For 8 films that contain molybdenum I ran PBE calculations in CP2K to get the density of states near the Fermi level and surface energy. The values are in the table.

```
crystal        crystal structure    film  DOS within 0.2 eV of the Fermi level (states/eV per atom)  surface energy (J/m²)
WMoN(110)                   Imma   6.0 Å                                                        0.9                   2.69
WMo3N2(010)                 Imm2   8.5 Å                                                        0.6                   2.04
W3Mo2(100)                  C2/m  19.5 Å                                                        0.7                   3.50
MoN(10-10)              P6_3/mmc   9.9 Å                                                        0.5                   1.98
WMo(110)               CsCl type   4.5 Å                                                        0.8                   2.90
TiMoN2(10-10)              P-3m1   7.4 Å                                                        0.6                   2.00
MoGe2(010)                  Pnma   5.2 Å                                                        0.5                   1.66
Pt2Mo(001)                  Immm   4.2 Å                                                        2.0                   2.47
```

Crystals with a higher surface energy mostly have a higher density of states near the Fermi level as well, though not in every case. W3Mo2(100) and Pt2Mo(001) do not fit the trend: surface energy 3.50 J/m² against 2.47 J/m², yet density of states near the Fermi level 0.7 states/eV per atom against 2.0 states/eV per atom, so the density of states near the Fermi level of W3Mo2(100) is lower.